Table of outward shift of the neighbours, defect formation energy and maximum shift of a host atom for point defects in crystals that contain bismuth

What follows is a table of outward shift of the neighbours, defect formation energy and maximum shift of a host atom for 20 point defects in crystals that contain bismuth, computed with GPAW at the PBE level.

| crystal | crystal structure | defect | mean outward shift of neighbours (Å) | defect formation energy (eV) | max. shift of a host atom (Å) |
|---|---|---|---|---|---|
| Li3Bi | Fm-3m | Li vacancy (next to 4 Bi and 4 Li), cell of 31 atoms | −0.39 | 0.89 | 0.797 |
| CaZn2BiAs | P3m1 | Zn vacancy (4-fold site), cell of 29 atoms | −0.24 | 0.26 | 0.377 |
| GeBi2Te2Se2 | – | Ge vacancy, sheet, cell of 27 atoms | −0.22 | 1.42 | 0.235 |
| Ga2BiAs | P-4m2 | As-on-Bi antisite, cell of 32 atoms | −0.19 | −0.72 | 0.186 |
| LiBiSe2 | R-3m | Se-on-Bi antisite, cell of 28 atoms | −0.18 | 2.56 | 0.182 |
| Bi3SbTe6 | – | Te vacancy (site 4 of 6), sheet, cell of 19 atoms | −0.13 | 1.70 | 0.297 |
| GeBiSbTe4 | – | Te vacancy (next to 3 Bi and 3 Ge), sheet, cell of 27 atoms | −0.07 | 1.86 | 0.322 |
| BiSbTe2Se | – | Te vacancy (next to 3 Sb), sheet, cell of 34 atoms | −0.06 | 1.43 | 0.133 |
| AlGa3Bi2As2 | P3m1 | Al-on-Ga antisite (site 2 of 3), cell of 32 atoms | −0.01 | −0.14 | 0.024 |
| GaInBiAs | Pmm2 | Bi vacancy, +2.4% biaxial strain in the (100) plane, cell of 31 atoms | 0.01 | 1.14 | 0.655 |
| AlWBi | I4mm | W vacancy, cell of 26 atoms | 0.01 | −0.40 | 0.138 |
| SnBiSbTe4 | – | Sb vacancy, sheet, cell of 27 atoms | 0.04 | 1.97 | 0.186 |
| InBi2SbTe3Se3 | – | In-on-Te antisite (next to 2 Bi, 2 In and 2 Sb), sheet, cell of 20 atoms | 0.04 | 1.50 | 0.459 |
| BiSbTe3 | – | Te-on-Sb antisite, sheet, cell of 20 atoms | 0.12 | 0.93 | 0.402 |
| Rb3Bi | P6_3/mmc | Bi vacancy, cell of 23 atoms | 0.14 | 0.64 | 0.430 |
| Bi3As5 | R3m | Bi-on-As antisite (next to 3 Bi), cell of 32 atoms | 0.17 | 0.58 | 0.168 |
| NaBiBr2F2 | P4mm | Br-on-Na antisite, +2% biaxial strain in the (001) plane, cell of 24 atoms | 0.18 | 5.23 | 0.331 |
| Bi2SeO2 | I4/mmm | Bi vacancy, cell of 24 atoms | 0.18 | 3.97 | 0.180 |
| GeBi2Te4 | – | Bi-on-Ge antisite, sheet, cell of 28 atoms | 0.20 | −0.27 | 0.195 |
| AlGa2Bi3 | P3m1 | Bi-on-Ga antisite (site 2 of 2), cell of 24 atoms | 0.28 | 0.97 | 0.285 |

The defect formation energies do not follow the maximum shifts of a host atom in any clear way across this set. Of all entries, the Br-on-Na antisite in NaBiBr2F2 has the highest defect formation energy, at 5.23 eV, while the As-on-Bi antisite in Ga2BiAs has the lowest defect formation energy, at −0.72 eV. Averaged over the 5 crystals that contain arsenic, the defect formation energy is 0.22 eV. For the remaining crystals the mean is 1.63 eV.

The energies listed for the defects assume that the defects are neutral and that atoms are exchanged with the pure elements.